Here are the basal-plane lattice thermal conductivities at 300 K of 11 crystals that contain gallium, as obtained from PET-MAD-S 1.6 calculations with UPET. The mean atomic mass column needs no calculation, since it is fixed by the formula.

| crystal | structure | basal-plane lattice thermal conductivity at 300 K (W/(m K)) | mean atomic mass (u) |
|---|---|---|---|
| ScGaN2 | P3m1 | 52.83 | 36 |
| GaIn5P6 | P3m1 | 40.75 | 69 |
| Ga2BAs3 | I-4m2 | 40.30 | 63 |
| Al3Ga2As5 | I-4m2 | 39.63 | 60 |
| Al3Ga2Sb5 | I-4m2 | 35.55 | 83 |
| Ga3P2N | I-4m2 | 32.80 | 48 |
| AlGa2InAs4 | P3m1 | 24.24 | 73 |
| GaIn5As6 | P3m1 | 16.08 | 91 |
| GaInSbP | P3m1 | 8.23 | 84 |
| ScGaInN3 | P3m1 | 5.59 | 45 |
| ScGa2InN4 | R-3m | 5.56 | 44 |

I could not find a consistent link between the mean atomic mass and the basal-plane lattice thermal conductivity at 300 K in these data. The extremes of the basal-plane lattice thermal conductivity at 300 K are ScGaN2 at 52.83 W/(m K) and ScGa2InN4 at 5.56 W/(m K). Compare Al3Ga2Sb5 and GaInSbP: almost equal in mean atomic mass (83 u vs. 84 u), yet the basal-plane lattice thermal conductivity at 300 K differs clearly (35.55 W/(m K) vs. 8.23 W/(m K)).